Comparing degree of spin polarisation near the Fermi level, density of states near the Fermi level and net spin moment per atom in crystals of space group P4mm

Here we look at 14 crystals of space group P4mm. For each one, the table gives the degree of spin polarisation near the Fermi level, density of states near the Fermi level and net spin moment per atom, calculated with r2SCAN using VASP. The crystal structures used here were relaxed beforehand with a different method, PBE.

| crystal | degree of spin polarisation (%) | DOS within 0.2 eV of the Fermi level (states/eV per atom) | net moment per atom (μB) |
|---|---|---|---|
| Al3CoPtRu | 4.22 | 0.29 | 0.07 |
| TiCoCuPd | 14.80 | 0.33 | 0.15 |
| TiCoNiCu | 2.45 | 0.35 | 0.14 |
| Cd3CoAgPt3 | 10.70 | 0.39 | 0.25 |
| Fe2SeI2O | 47.95 | 0.60 | 0.88 |
| MnNi3Pt3Ru | 43.00 | 0.63 | 1.20 |
| Mn2Fe3Ni4Pd | 56.55 | 0.65 | 1.98 |
| Cd3CoAgRu3 | 19.18 | 0.66 | 0.63 |
| Ti3CoRuMo | 5.47 | 0.66 | 0.08 |
| MnFe3Ni2Pd2 | 59.95 | 0.67 | 1.89 |
| MnFe4Ni3Pt2 | 56.90 | 0.69 | 1.87 |
| Cd2Fe3Ni3C2 | 49.62 | 0.72 | 0.74 |
| SmB5P | 66.96 | 0.72 | 0.82 |
| FeNi4Cu2Pt | 53.76 | 0.84 | 0.72 |

- The crystal with the highest density of states near the Fermi level is FeNi4Cu2Pt (0.84 states/eV per atom), and the one with the lowest density of states near the Fermi level is Al3CoPtRu (0.29 states/eV per atom).
- As a rule, crystals with a higher density of states near the Fermi level also have a higher degree of spin polarisation near the Fermi level, though the rule does not hold in every case.
- Ti3CoRuMo does not follow this pattern. Its density of states near the Fermi level of 0.66 states/eV per atom is higher than the 0.60 states/eV per atom of Fe2SeI2O, yet its degree of spin polarisation near the Fermi level, 5.47 %, is lower than that of Fe2SeI2O (47.95 %).
- The 6 crystals that contain cobalt have a mean density of states near the Fermi level of 0.45 states/eV per atom, while the rest have a mean of 0.69 states/eV per atom.